### Selected crystals that contain iron and their calculated maximum atomic spin moment and band gap on the k-point mesh

The following table presents the maximum atomic spin moment and band gap on the k-point mesh of 14 crystals that contain iron, as calculated with r2SCAN using VASP 6.6.1. The crystal structures used in these calculations had previously been relaxed with PBE+U. Gaps under 0.1 eV are given as zero.

| crystal | structure | max. spin moment of an atom (μB) | gap on the k-point mesh (eV) |
|---|---|---|---|
| RbFeGe3O8 | C2 | 4.05 | 2.8 |
| Rb2Fe2O3 | Pnma | 3.46 | 1.8 |
| Ba3Fe2O5F2 | I4/mmm | 3.90 | 1.8 |
| Sr6FeCo3O12 | R32 | 4.02 | 1.2 |
| BaFe2C2O7 | Cmcm | 3.48 | 1.1 |
| Cs2RbFeO3 | P2_13 | 3.83 | 0.7 |
| MnZnFe4O8 | F-43m | 4.27 | 0.6 |
| Li4Mn5Fe3O16 | Cm | 4.13 | 0.3 |
| RbFe4O5F | C2/m | 3.85 | 0.2 |
| VFe2O5 | Cmcm | 4.09 | 0.2 |
| InFeO2 | Fddd | 3.52 | 0.0 |
| CdFe2GeO5 | P2_1/m | 3.68 | 0.0 |
| LiV4Fe3O12 | R-3 | 3.57 | 0.0 |
| V2FeNiO8 | C2/m | 3.99 | 0.0 |

Within this table, the band gap on the k-point mesh and the maximum atomic spin moment show no clear relation to each other. The values of the maximum atomic spin moment span the interval between 3.46 μB, found for Rb2Fe2O3, and 4.27 μB, found for MnZnFe4O8.

These calculations make no statement about whether the crystals can all be obtained, and certain of them are known only as computed structures.